Collected below are 7 crystals of space group P-3m1 that contain carbon and their Young's modulus and elastic constant C12, each value the result of a SevenNet-0 calculation in SevenNet.

| crystal | Young's modulus (GPa) | C12 (GPa) |
|---|---|---|
| Li2PtC2 | 62 | 29 |
| K2PtC2 | 36 | 15 |
| ScHf2C3 | 341 | 141 |
| HfTa2C3 | 342 | 191 |
| Hf2PC | 192 | 100 |
| Ti2VCN2 | 270 | 192 |
| Rb2PtC2 | 31 | 14 |

By and large, the higher the Young's modulus, the higher the elastic constant C12. Not every pair fits. With a Young's modulus of 341 GPa, ScHf2C3 is ahead of Ti2VCN2 at 270 GPa, but its elastic constant C12 of 141 GPa is lower than the 192 GPa of Ti2VCN2. Looking at elastic constant C12 alone, Ti2VCN2 leads with 192 GPa, and Rb2PtC2 trails with 14 GPa. For elastic constant C12, the 3 crystals that contain platinum average 19 GPa, against 156 GPa for the others.